### Table of formation energy, lattice parameter a and maximum atomic spin moment for crystals of space group F-43m that contain oxygen

Calculated data: formation energy, lattice parameter a and maximum atomic spin moment of 8 crystals of space group F-43m that contain oxygen. Method: PBE+U. Program: VASP 6.6.1. The mean atomic mass is given for reference. It follows directly from the formula.

```
crystal     formation energy (eV/atom)  mean atomic mass (u)  a (Å)  max. spin moment of an atom (μB)
MgFeNi4O8                        -1.45                 31.64   8.36                               4.2
ZnCr4CoO8                        -2.20                 32.88   8.48                               3.0
CdFeNi4O8                        -1.19                 37.93   8.51                               4.2
MnCr4CoO8                        -2.23                 32.13   8.53                               4.5
MnZnFe4O8                        -1.80                 33.69   8.58                               4.5
Mn4FeCoO8                        -1.83                 33.04   8.59                               4.2
Ni6SbAsO12                       -1.31                 37.04   9.52                               1.7
Mn4Sn4O13                        -1.72                 42.98   9.96                               3.1
```

Mean atomic mass and lattice parameter a tend to rise together. Where the mean atomic mass is higher, the lattice parameter a is mostly larger. CdFeNi4O8 goes against this: its mean atomic mass is higher than that of Mn4FeCoO8 (37.93 u against 33.04 u), yet its lattice parameter a is smaller (8.51 Å against 8.59 Å). Mean lattice parameter a: 8.51 Å for the 4 crystals that contain iron, 9.12 Å for the rest.